The table below lists the surface energy and mean nearest-neighbour distance of 13 films that contain iridium. I calculated all values with MACE-MPA-0 in MACE.

```
crystal,crystal structure,film,surface energy (J/m²),mean nearest-neighbour distance (Å)
Ba3IrO6(010),C2/m,12.0 Å,0.627,2.17
In2Ir(010),Fddd,7.5 Å,0.867,2.71
PtIrGe2(100),Pmn2_1,3.7 Å,0.876,2.50
Sc2PtIr(110),P4/mmm,9.1 Å,1.291,2.75
NiIrRuSi6(100),Imm2,7.8 Å,1.319,2.37
CuIr(110),P4/mmm,3.8 Å,1.931,2.52
AlIr(110),CsCl type,4.2 Å,2.130,2.59
NiIrSi2(010),Pmc2_1,12.0 Å,2.414,2.32
Mn3Ir(10-10),P6_3/mmc,8.9 Å,2.561,2.51
IrMo(10-10),R-3m,3.9 Å,2.594,2.62
Co5Ir(010),Cmmm,10.5 Å,2.691,2.48
VIr3(311),Cu3Au type,4.6 Å,2.910,2.55
Ir3W(10-10),P6_3/mmc,14.3 Å,2.942,2.69
```

No crystal in the table has a mean nearest-neighbour distance above that of Sc2PtIr(110) (2.75 Å) or below that of Ba3IrO6(010) (2.17 Å). Surface energy does not follow mean nearest-neighbour distance here in any way I can make out. PtIrGe2(100) and Co5Ir(010) have nearly the same mean nearest-neighbour distance (2.50 Å and 2.48 Å) but clearly different surface energies (0.876 J/m² and 2.691 J/m²).